Calculated Fermi velocity, maximum zone-centre phonon frequency without LO shift and density of states near the Fermi level of crystals that contain sodium

Here we collect 6 crystals that contain sodium. For each one the table gives the Fermi velocity, maximum zone-centre phonon frequency without LO shift and density of states near the Fermi level, calculated with PBE using VASP 6.6.1.

| crystal | structure | mean Fermi velocity (×10⁵ m/s) | max. phonon at Γ, no LO shift (cm⁻¹) | DOS within 0.2 eV of the Fermi level (states/eV per atom) |
|---|---|---|---|---|
| NaAu | Fd-3m | 7.3 | 192.85 | 0.3 |
| NaIn2 | P6/mmm | 8.7 | 131.94 | 0.5 |
| NaIn | Fd-3m | 7.4 | 161.99 | 0.3 |
| NaZrS2 | R3m | 4.8 | 329.31 | 0.4 |
| NaHg2 | P6/mmm | 9.5 | 109.49 | 0.3 |
| NaScPd2 | P4/mmm | 5.5 | 228.80 | 0.4 |

NaZrS2 comes out on top in maximum zone-centre phonon frequency without LO shift, at 329.31 cm⁻¹, while NaHg2 sits at the bottom with 109.49 cm⁻¹. Here maximum zone-centre phonon frequency without LO shift and Fermi velocity put the crystals in opposite orders, from first to last.